# Crystals that contain calcium: formation energy and mean nearest-neighbour distance

The table holds calculated formation energy and mean nearest-neighbour distance of 7 crystals that contain calcium. Method: MS2. Program: GPAW. The mean atomic mass comes from the formula, not from the calculations.

<table>
<tr><th>crystal</th><th>mean atomic mass (u)</th><th>formation energy (eV/atom)</th><th>mean nearest-neighbour distance (Å)</th></tr>
<tr><td>CaHfN2 (P4/nmm)</td><td>61.6</td><td>-1.402</td><td>2.12</td></tr>
<tr><td>Ca6SiGeO2 (Fm-3m)</td><td>37.3</td><td>-1.526</td><td>2.55</td></tr>
<tr><td>CaMgAsCl (Pmm2)</td><td>43.7</td><td>-1.329</td><td>2.64</td></tr>
<tr><td>CaMgAsBr (Pmm2)</td><td>54.8</td><td>-1.098</td><td>2.69</td></tr>
<tr><td>Ca2C (antifluorite)</td><td>30.7</td><td>0.352</td><td>2.72</td></tr>
<tr><td>CaMgAsI (Pmm2)</td><td>66.6</td><td>-0.952</td><td>2.74</td></tr>
<tr><td>CaGa2 (P6/mmm)</td><td>59.8</td><td>-0.481</td><td>2.75</td></tr>
</table>

Crystals with a higher formation energy mostly have a larger mean nearest-neighbour distance as well. Compare CaHfN2 and Ca6SiGeO2. For CaHfN2, the formation energy is -1.402 eV/atom, for Ca6SiGeO2 it is -1.526 eV/atom. So the formation energy of CaHfN2 is higher. But the mean nearest-neighbour distance of CaHfN2, 2.12 Å, is smaller than that of Ca6SiGeO2, 2.55 Å. Ca2C has the highest formation energy in the table, 0.352 eV/atom. The lowest formation energy belongs to Ca6SiGeO2, with -1.526 eV/atom.